Electron affinity, band gap and ionisation energy of films with (100) faces

Calculated values of electron affinity, band gap and ionisation energy are given for 10 films with (100) faces. The calculations used LDA in GPAW 26.7.0. All structures were relaxed with PBE before these calculations.

| crystal | crystal structure | film | electron affinity (eV) | band gap (eV) | ionisation energy (eV) |
|---|---|---|---|---|---|
| CO2(100) | P4_12_12 | 8.2 Å | 4.28 | 4.88 | 9.15 |
| VAlO4(100) | I-4m2 | 7.4 Å | 7.04 | 1.30 | 8.33 |
| Li2SO4(100) | P2_1/c | 8.1 Å | 1.67 | 5.79 | 7.46 |
| BeO(100) | P4_2/mnm | 4.6 Å | 0.63 | 6.01 | 6.64 |
| ZrHfO4(100) | Pmmn | 7.2 Å | 2.82 | 3.50 | 6.31 |
| BaClF(100) | P4/nmm | 6.6 Å | 1.50 | 4.72 | 6.22 |
| ZnO(100) | P4_2/mnm | 11.2 Å | 5.21 | 0.97 | 6.18 |
| Cd2HgTe3(100) | I-4m2 | 7.1 Å | 4.27 | 1.08 | 5.35 |
| YTeF(100) | P4/nmm | 8.1 Å | 3.87 | 1.34 | 5.21 |
| SiGe2Pb(100) | Pmn2_1 | 8.4 Å | 4.57 | 0.20 | 4.77 |

The electron affinity and the band gap broadly run in opposite directions: crystals with a larger electron affinity generally have a smaller band gap. CO2(100) and ZrHfO4(100) run against this: CO2(100) has the larger electron affinity (4.28 eV against 2.82 eV), yet its band gap is larger, 4.88 eV against 3.50 eV. Of all the entries, BeO(100) has the largest band gap, at 6.01 eV. The smallest band gap, 0.20 eV, is found for SiGe2Pb(100). Splitting the table, the 6 crystals that contain oxygen give a mean band gap of 3.74 eV, and the rest give 1.83 eV.